### Vanadium-doped crystals: distance to the site's neighbours and maximum atomic spin moment

This memo covers 10 vanadium-doped crystals. For each, distance to the site's neighbours and maximum atomic spin moment were calculated with r2SCAN+rVV10, using the unnamed code.

\begin{tabular}{lrrrr}
\hline
crystal & crystal structure & defect & mean distance to neighbours (Å) & max. spin moment of an atom (μB) \\
\hline
CdSiP2 & I-42d & V-doped, cell of 40 atoms & 2.437 & 2.319 \\
IrO2 & P4\_2/mnm & V-doped, cell of 24 atoms & 1.936 & 1.007 \\
InGaZnO4 & R3m & V-doped, cell of 28 atoms & 2.066 & 1.681 \\
Ge2Sb2Te5 & P-3m1 & V-doped, cell of 36 atoms & 2.870 & 2.674 \\
ZrSiO4 & I4\_1/amd & V-doped, cell of 48 atoms & 1.754 & 0.757 \\
HfSiO4 & I4\_1/amd & V-doped, cell of 48 atoms & 1.754 & 0.766 \\
PbTiO3 & P4mm & V-doped, cell of 40 atoms & 1.904 & 0.745 \\
ZnAg2GeTe4 & I-4 & V-doped, cell of 32 atoms & 2.582 & 1.696 \\
SiC & zinc blende & V-doped, cell of 54 atoms & 1.958 & 0.823 \\
ZnAg2SnS4 & I-42m & V-doped, cell of 32 atoms & 2.234 & 1.072 \\
\hline
\end{tabular}

The maximum atomic spin moment ranges from 0.745 μB for V-doped PbTiO3 to 2.674 μB for V-doped Ge2Sb2Te5. Sorting by maximum atomic spin moment roughly sorts by distance to the site's neighbours too. A larger maximum atomic spin moment mostly means a larger distance to the site's neighbours. V-doped HfSiO4 and V-doped PbTiO3 do not fit. With 0.766 μB against 0.745 μB, V-doped HfSiO4 has the larger maximum atomic spin moment. Its distance to the site's neighbours, 1.754 Å, is nonetheless smaller than that of V-doped PbTiO3, 1.904 Å. The 5 crystals that contain oxygen have a mean maximum atomic spin moment of 0.991 μB. The others average 1.717 μB.